Calculated values (optB88-vdW, SIESTA 5.4.2) of the effective electron mass and band gap are tabulated for 9 crystals that contain nitrogen. The crystal structures had been relaxed beforehand with PBE.

```
crystal          electron mass (mₑ)  band gap (eV)
HfSiN2O (Cc)                   0.81            3.7
Sc4InN5 (C2/m)                 0.42            0.8
Nb3Al3N8 (R-3m)                0.40            0.8
Al3P3N8 (R-3m)                 0.29            0.6
ScAl2Ga3N6 (Cm)                0.24            2.8
Si2GeSn3N8 (Pm)                0.23            1.1
Y4AlN5 (R-3m)                  0.23            0.4
AlIn4N5 (R-3m)                 0.10            0.4
ScIn5N6 (Pmm2)                 0.09            0.3
```

- Where the effective electron mass is larger, the band gap is mostly larger too.
- Against the tendency, the band gap of Sc4InN5 is smaller than that of ScAl2Ga3N6 (0.8 eV against 2.8 eV), although Sc4InN5 has the larger effective electron mass (0.42 mₑ against 0.24 mₑ).
- An exception is also observed between Al3P3N8 and Si2GeSn3N8. With effective electron mass values of 0.29 mₑ and 0.23 mₑ, the larger effective electron mass belongs to Al3P3N8. However, the band gap of Al3P3N8 (0.6 eV) is smaller than that of Si2GeSn3N8 (1.1 eV).